### Computed volume per atom, net spin moment per atom, density and density of states near the Fermi level for crystals of three elements

The following table holds calculated volume per atom, net spin moment per atom, density and density of states near the Fermi level for 6 crystals of three elements. VASP was used with PBE for all of them.

| crystal | structure | volume per atom (Å³) | net moment per atom (μB) | density (g/cm³) | DOS within 0.2 eV of the Fermi level (states/eV per atom) |
|---|---|---|---|---|---|
| NaFeAs | P4/nmm | 18.19 | 0.000 | 4.678 | 0.7 |
| Mn2Ni3Rh3 | P-4m2 | 12.53 | 0.823 | 9.852 | 1.3 |
| Mn2ZnNi | P4/mmm | 13.16 | 1.893 | 7.381 | 0.7 |
| SrMnIn2 | I4/mmm | 27.67 | 0.954 | 5.584 | 0.8 |
| MnWO4 | Cmmm | 11.30 | 0.733 | 7.415 | 0.3 |
| FeNi2Rh | Pmm2 | 12.06 | 1.194 | 9.501 | 0.9 |

As a rule, a higher density goes with a smaller volume per atom in this table. The tendency does not hold for Mn2Ni3Rh3 and MnWO4. The density of Mn2Ni3Rh3 is 9.852 g/cm³, that of MnWO4 is 7.415 g/cm³. The volume per atom of Mn2Ni3Rh3 is 12.53 Å³, that of MnWO4 is 11.30 Å³, so it is larger for Mn2Ni3Rh3.

Why is Mn2Ni3Rh3 denser than MnWO4, although its volume per atom is larger? Density equals mean atomic mass divided by volume per atom. The mean atomic mass of Mn2Ni3Rh3 is 74.34 u, against 50.46 u for MnWO4. That difference accounts for the higher density. SrMnIn2 has the largest volume per atom, with 27.67 Å³. MnWO4 has the smallest, with 11.30 Å³. Group the crystals by whether they contain nickel. There are 3 that do, with a mean volume per atom of 12.58 Å³. The others have a mean volume per atom of 19.05 Å³.